Films with (100) faces, ionisation energy and electron affinity from calculation

For 11 films with (100) faces, the ionisation energy and electron affinity given below were calculated with r2SCAN using the unnamed plane-wave code. Structural relaxation preceded the calculations and was done with PBE.

| crystal | crystal structure | film | ionisation energy (eV) | electron affinity (eV) |
|---|---|---|---|---|
| HfWO4(100) | Pmn2_1 | 4.5 Å | 2.6 | 2.51 |
| Sc2GeTe3Se(100) | Imm2 | 8.7 Å | 4.8 | 4.14 |
| Ge4Sn(100) | C2/m | 6.1 Å, H-capped | 4.9 | 3.61 |
| TaWO4(100) | P-42_1m | 9.9 Å | 5.0 | 5.01 |
| Cu2GeSe3(100) | Imm2 | 10.1 Å | 5.1 | 5.08 |
| Si2GeC(100) | Pmn2_1 | 12.4 Å | 5.2 | 4.83 |
| PdSeS(100) | Pca2_1 | 8.8 Å | 5.4 | 4.65 |
| In5AsP4(100) | Imm2 | 4.2 Å | 5.6 | 3.51 |
| SrCaTi2O6(100) | I-42m | 5.5 Å | 5.9 | 2.30 |
| Al2O3(100) | Pbcn | 14.2 Å | 6.4 | 1.68 |
| TiWO5(100) | Pmn2_1 | 3.8 Å | 7.3 | 4.23 |

No consistent connection between ionisation energy and electron affinity appears in the table. Of the crystals listed, TiWO5(100) has the highest ionisation energy (7.3 eV) and HfWO4(100) the lowest ionisation energy (2.6 eV).